Point defects in crystals that contain arsenic: change in volume per atom and distance to the site's neighbours

The table lists the change in volume per atom and distance to the site's neighbours of 12 point defects in crystals that contain arsenic. All values were calculated with SevenNet-0 in SevenNet.

\begin{tabular}{lrrrr}
\hline
crystal & crystal structure & defect & change in volume (\%) & mean distance to neighbours (Å) \\
\hline
Rb3As & P6\_3/mmc & Ge-doped, cell of 24 atoms & 1.347 & 3.882 \\
Cd2As2O7 & C2/m & Cl-doped, cell of 33 atoms & 2.271 & 2.958 \\
Nb6AlAs & Pm-3 & Ge-doped, cell of 32 atoms & -0.080 & 2.915 \\
In2AsP & P-4m2 & S-doped, cell of 32 atoms & -0.408 & 2.642 \\
AlIn2SbAs2 & P3m1 & Si-doped, cell of 24 atoms & 0.007 & 2.598 \\
Al2Ga4AsP5 & Cm & 12.5\% Sn & 1.728 & 2.548 \\
InAs & wurtzite & Zn-doped, cell of 48 atoms & -1.103 & 2.531 \\
Al3As2P & P3m1 & Ge-doped, +1.2\% biaxial strain in the (0001) plane, cell of 24 atoms & 0.628 & 2.468 \\
In3As2P & P3m1 & C-doped, cell of 24 atoms & -2.762 & 2.256 \\
AlGaAsN & P3m1 & 25\% Mg & 2.330 & 2.096 \\
Sr2CuAsO6 & Fm-3m & In-doped, cell of 40 atoms & 3.067 & 2.092 \\
Li2BiAsO6 & R3 & Si-doped, cell of 40 atoms & -1.118 & 1.835 \\
\hline
\end{tabular}

Of all crystals listed, Ge-doped Rb3As has the largest distance to the site's neighbours (3.882 Å). Si-doped Li2BiAsO6 has the smallest distance to the site's neighbours (1.835 Å). Knowing the distance to the site's neighbours of a crystal in this table does not help predict its change in volume per atom. Compare Al2Ga4AsP5 with 12.5% Sn and Zn-doped InAs. Their distances to the site's neighbours are 2.548 Å and 2.531 Å, nearly equal. Their changes in volume per atom are 1.728 % and -1.103 %, clearly different.